**Crystals of space group C2/c: band gap and density**

Below are the calculated band gap and density of 10 crystals of space group C2/c. The calculations used PBEsol as implemented in the unnamed plane-wave code. The mean atomic mass is not a result of the calculations, but follows directly from the chemical formula.

```
crystal    mean atomic mass (u)  band gap (eV)  density (g/cm³)
Pt4B3                       116          0.000           16.489
Ta2O5                        63          3.160            8.761
CoNiRuGe6                    73          0.000            7.828
Ni4B3                        38          0.000            7.665
TiSiGe                       50          0.000            5.619
Sc3InN4                      38          1.005            5.518
BaN2                         55          0.000            5.153
Sc2GeO5                      30          4.227            3.999
NaNbO3                       33          3.737            3.939
Ca2VN3                       29          1.708            3.499
```

The highest density in the table belongs to Pt4B3 (16.489 g/cm³), the lowest to Ca2VN3 (3.499 g/cm³). There is a general tendency for a higher mean atomic mass to go with a higher density.

A departure from this pattern is seen for BaN2 and Ni4B3. Their mean atomic masses are 55 u and 38 u, so BaN2 has the higher mean atomic mass, but the densities are 5.153 g/cm³ and 7.665 g/cm³, so the density of BaN2 is lower. The lower density of BaN2 compared with Ni4B3 comes entirely from the space its atoms occupy. Its volume per atom is 17.76 Å³, while that of Ni4B3 is 8.27 Å³, and this difference is large enough to offset the heavier atoms of BaN2.